This table holds the minimum direct gaps of 6 crystals that contain cadmium. The numbers come from AM05 calculations run in Elk. Structure relaxation was a separate step. It used another method, PBE. The column with mean atomic mass is not a result of the calculations. It follows directly from the formula.

```
crystal     structure  mean atomic mass (u)  minimum direct gap (eV)
CdF2         fluorite                    50                     3.41
ZnCd3S4         P-43m                    66                     1.19
ZnCd3Te4        P-43m                   114                     0.62
ZnCd3Se4        P-43m                    90                     0.58
CdTe      zinc blende                   120                     0.54
Cd2TeSe         P-4m2                   108                     0.36
```

Compare the minimum direct gap and mean atomic mass columns. Mostly, where the minimum direct gap is larger, the mean atomic mass is lower. Take ZnCd3Te4 and ZnCd3Se4. The minimum direct gap of ZnCd3Te4 is larger (0.62 eV vs. 0.58 eV), but its mean atomic mass is higher (114 u vs. 90 u). This goes against the trend. Cd2TeSe has the smallest minimum direct gap of all entries. CdF2 has the largest minimum direct gap. Group the crystals by whether they contain tellurium. The 3 that do have a mean minimum direct gap of 0.51 eV. Those that do not have a mean of 1.73 eV. Going down a group gives this series: ZnCd3S4 1.19 eV, ZnCd3Se4 0.58 eV, ZnCd3Te4 0.62 eV. The minimum direct gap shows no steady rise or fall.